Table of density of states near the Fermi level, degree of spin polarisation near the Fermi level and net spin moment per atom for crystals that contain silicon

Using PBEsol in VASP, we calculate the density of states near the Fermi level, degree of spin polarisation near the Fermi level and net spin moment per atom for each of 6 crystals that contain silicon. The table shows the values.

| crystal | DOS within 0.2 eV of the Fermi level (states/eV per atom) | degree of spin polarisation (%) | net moment per atom (μB) |
|---|---|---|---|
| VNi2PtSi4 (Pm) | 0.55 | 2.2 | 0.07 |
| CrFe3Si4 (R3) | 0.76 | 10.0 | 0.17 |
| Hf2CoNiSi2 (R3m) | 1.27 | 15.0 | 0.09 |
| CoNiSi (Amm2) | 0.88 | 27.2 | 0.16 |
| Co2SiGe (Pmma) | 1.19 | 55.9 | 0.22 |
| EuZnSi (Immm) | 1.70 | 90.0 | 2.32 |

VNi2PtSi4 gives the lowest density of states near the Fermi level we find in this table, 0.55 states/eV per atom, while EuZnSi gives the highest density of states near the Fermi level, 1.70 states/eV per atom. As a tendency, the table pairs a higher density of states near the Fermi level with a higher degree of spin polarisation near the Fermi level. The tendency does not hold for Hf2CoNiSi2 and CoNiSi. Although Hf2CoNiSi2 has the higher density of states near the Fermi level of the two, 1.27 states/eV per atom against 0.88 states/eV per atom, its degree of spin polarisation near the Fermi level of 15.0 % is lower than the 27.2 % of CoNiSi.